### Density, mean nearest-neighbour distance and basal-plane phonon-limited resistivity at 300 K of crystals of space group R-3m

The table below lists the density, mean nearest-neighbour distance and basal-plane phonon-limited resistivity at 300 K of 16 crystals of space group R-3m, which I calculated with r2SCAN in the unnamed plane-wave code.

| crystal | density (g/cm³) | mean nearest-neighbour distance (Å) | basal-plane phonon-limited resistivity at 300 K (μΩ cm) |
|---|---|---|---|
| PtIr | 21.8 | 2.7406 | 9.41 |
| IrRu | 17.6 | 2.6949 | 6.53 |
| NiIr | 16.6 | 2.5681 | 10.23 |
| Pd5Pt3 | 15.4 | 2.7661 | 11.54 |
| Ag5Pt3 | 14.3 | 2.8221 | 5.48 |
| Hf2GaC | 11.3 | 2.4293 | 13.60 |
| LuZrN2 | 9.7 | 2.3100 | 14.35 |
| V3Mo2 | 8.1 | 2.5953 | 14.13 |
| Zn2InN | 7.2 | 2.3349 | 32.31 |
| Zr2CN | 6.9 | 2.3214 | 12.60 |
| HfNiSi4 | 6.3 | 2.3705 | 42.24 |
| Zr3C2 | 6.3 | 2.2901 | 18.26 |
| NbAlC2 | 5.7 | 2.1825 | 35.44 |
| V2AlC | 4.8 | 2.1976 | 43.49 |
| Al2SbP | 4.4 | 2.6262 | 19.40 |
| Ti2AlC | 4.0 | 2.3018 | 10.66 |

V2AlC had the highest basal-plane phonon-limited resistivity at 300 K in the table (43.49 μΩ cm), and Ag5Pt3 had the lowest basal-plane phonon-limited resistivity at 300 K (5.48 μΩ cm). The density and the basal-plane phonon-limited resistivity at 300 K tended to move in opposite directions: where the density was higher, the basal-plane phonon-limited resistivity at 300 K was mostly lower. Zn2InN and Ti2AlC did not fit this. The density of Zn2InN was higher (7.2 g/cm³ against 4.0 g/cm³), but its basal-plane phonon-limited resistivity at 300 K was higher, 32.31 μΩ cm against 10.66 μΩ cm. For the 3 crystals that contain iridium, the basal-plane phonon-limited resistivity at 300 K averaged 8.72 μΩ cm, compared with 21.04 μΩ cm for the remaining ones.